# Sulfur-doped crystals: density of states near the Fermi level, distance to the site's neighbours and change in volume per atom

The table lists 16 sulfur-doped crystals with their density of states near the Fermi level, distance to the site's neighbours and change in volume per atom. All values come from r2SCAN calculations run in the unnamed code.

| crystal | crystal structure | defect | DOS within 0.4 eV of the Fermi level (states/eV per atom) | mean distance to neighbours (Å) | change in volume (%) |
|---|---|---|---|---|---|
| SiSn | Pmma | S-doped, cell of 32 atoms | 0.1 | 2.73 | −2.2 |
| K4PCl | R-3m | S-doped, cell of 24 atoms | 0.1 | 3.25 | 0.5 |
| HfC | rock salt | S-doped, cell of 54 atoms | 0.1 | 2.47 | 1.4 |
| GaBi | zinc blende | S-doped, cell of 32 atoms | 0.1 | 2.54 | −1.5 |
| VO2 | P4_2/mnm | S-doped, cell of 24 atoms | 0.2 | 2.35 | 13.1 |
| TaC | rock salt | S-doped, cell of 54 atoms | 0.3 | 2.45 | 1.7 |
| MnB2 | P6/mmm | S-doped, cell of 24 atoms | 0.3 | 1.89 | 10.3 |
| MgPt5P | P4/mmm | S-doped, cell of 28 atoms | 0.4 | 2.46 | 0.3 |
| PtTe2 | CdI2 type | S-doped, cell of 27 atoms | 0.4 | 2.50 | −0.8 |
| NbC | rock salt | S-doped, cell of 54 atoms | 0.4 | 2.46 | 1.7 |
| Zr5Sn2C3 | R-3m | S-doped, cell of 30 atoms | 0.4 | 2.50 | 1.9 |
| TiN | rock salt | S-doped, cell of 32 atoms | 0.4 | 2.33 | 3.9 |
| MoN | P6_3/mmc | S-doped, cell of 32 atoms | 0.4 | 2.31 | 2.9 |
| TaNbMo4P6 | Cm | S-doped, cell of 24 atoms | 0.4 | 2.49 | 0.0 |
| RuO3 | P6_322 | S-doped, cell of 24 atoms | 0.5 | 1.96 | 4.5 |
| RuO2 | Pa-3 | S-doped, cell of 48 atoms | 0.5 | 2.13 | 1.9 |

Put the change in volume per atom next to the distance to the site's neighbours. Where the change in volume per atom is larger, the distance to the site's neighbours is mostly smaller. S-doped Zr5Sn2C3 and S-doped MgPt5P break the pattern. The change in volume per atom of S-doped Zr5Sn2C3 is larger: 1.9 % against 0.3 %. But its distance to the site's neighbours is larger: 2.50 Å against 2.46 Å. 3 of the crystals contain phosphorus. Their average distance to the site's neighbours comes to 2.73 Å. The other crystals average 2.36 Å.